### Calculated formation energy and elastic constant C33: crystals of three elements

Calculated formation energy and elastic constant C33 of 11 crystals of three elements are given below. Method: SevenNet-0. Program: SevenNet.

```
crystal	formation energy (eV/atom)	C33 (GPa)
RePbF6 (R-3m)	-2.073	74.9
Ba2CuS3 (P-6)	-1.227	37.8
Gd2AuSn4 (P-4m2)	-0.589	65.6
TaMoN2 (P-3m1)	-0.678	810.7
Ti4CN2 (I4/mmm)	-1.434	510.9
Nb2GeC (R-3m)	-0.549	250.9
ZnPb2Te3 (P-3m1)	-0.349	64.5
TiTaC2 (P4/mmm)	-0.835	578.4
Na5Pb2O6 (P-31m)	-1.178	141.5
TaRhIr2 (P4/mmm)	-0.683	409.7
Mn3Ni2Pt3 (P4mm)	-0.112	210.6
```

Elastic constant C33 and formation energy show no clear relation in this table. The highest formation energy belongs to Mn3Ni2Pt3, at -0.112 eV/atom. The lowest belongs to RePbF6, at -2.073 eV/atom.